**Computed static permittivity, lattice parameter a, refractive index and maximum zone-centre phonon frequency without LO shift for crystals of space group P2_13 that contain oxygen**

In a series of VASP calculations with PBEsol, the static permittivity, lattice parameter a, refractive index and maximum zone-centre phonon frequency without LO shift were determined for 7 crystals of space group P2_13 that contain oxygen, and the table summarizes the outcome.

\begin{tabular}{lrrrr}
\hline
crystal & static relative permittivity & a (Å) & long-wavelength refractive index & max. phonon at Γ, no LO shift (cm⁻¹) \\
\hline
SiO2 & 3.96 & 7.1782 & 1.5 & 1220 \\
NaClO3 & 5.46 & 6.5543 & 1.6 & 943 \\
NaO3F & 6.46 & 6.2084 & 1.6 & 1094 \\
HfSO & 15.88 & 5.6294 & 2.7 & 606 \\
NaBrO3 & 6.43 & 6.6727 & 1.7 & 799 \\
NaIO3 & 8.54 & 6.7793 & 1.9 & 773 \\
ZrSO & 17.52 & 5.6800 & 2.8 & 584 \\
\hline
\end{tabular}

The calculated lattice parameter a reaches its largest value for SiO2, namely 7.1782 Å, and its smallest for HfSO, namely 5.6294 Å. A general tendency emerges from the data, in that a smaller lattice parameter a is usually found in crystals with a higher static permittivity.

One pair that departs from this trend is NaIO3 and NaClO3. Although the static permittivity of NaIO3 is higher (8.54 compared with 5.46), its lattice parameter a of 6.7793 Å is larger than the 6.5543 Å found for NaClO3. In NaClO3 6.5543 Å, NaBrO3 6.6727 Å, NaIO3 6.7793 Å, where only one element changes from one member of its group to the next, the lattice parameter a becomes larger step by step.